The following table collects mean nearest-neighbour distance and density for 12 crystals with the Heusler structure that contain gold. These are calculated values, obtained with PBE using SIESTA 5.4.2. We should keep in mind that the mean atomic mass is taken from the formula. It is not a calculated result.

| crystal | mean atomic mass (u) | mean nearest-neighbour distance (Å) | density (g/cm³) |
|---|---|---|---|
| MgZn2Au | 88.01 | 2.7576 | 9.1 |
| CaInAu2 | 137.21 | 3.0621 | 10.3 |
| AuPt2Sn | 176.46 | 2.8471 | 16.5 |
| Ni2AuSn | 108.27 | 2.6984 | 11.9 |
| LiZn2Au | 83.67 | 2.6708 | 9.5 |
| LuInAu2 | 170.93 | 3.0011 | 13.6 |
| Zn2CuAu | 97.82 | 2.6709 | 11.1 |
| ScZn2Au | 93.17 | 2.7672 | 9.5 |
| Y2CuAu | 109.58 | 3.0544 | 8.3 |
| YInAu2 | 149.42 | 3.0301 | 11.6 |
| AlCu2Au | 87.76 | 2.6412 | 10.3 |
| Cu2AuSn | 110.69 | 2.7763 | 11.2 |

Among the crystals in the table, CaInAu2 has the largest mean nearest-neighbour distance (3.0621 Å), and AlCu2Au has the smallest mean nearest-neighbour distance (2.6412 Å). Crystals with a larger mean nearest-neighbour distance tend to have a higher mean atomic mass as well. CaInAu2 and AuPt2Sn are one example that goes against this tendency. CaInAu2 has the larger mean nearest-neighbour distance (3.0621 Å against 2.8471 Å), but its mean atomic mass is lower: 137.21 u against 176.46 u. The same kind of exception appears for MgZn2Au and Zn2CuAu. Although the mean nearest-neighbour distance of MgZn2Au (2.7576 Å) is larger than that of Zn2CuAu (2.6709 Å), the mean atomic mass of MgZn2Au (88.01 u) is lower than that of Zn2CuAu (97.82 u).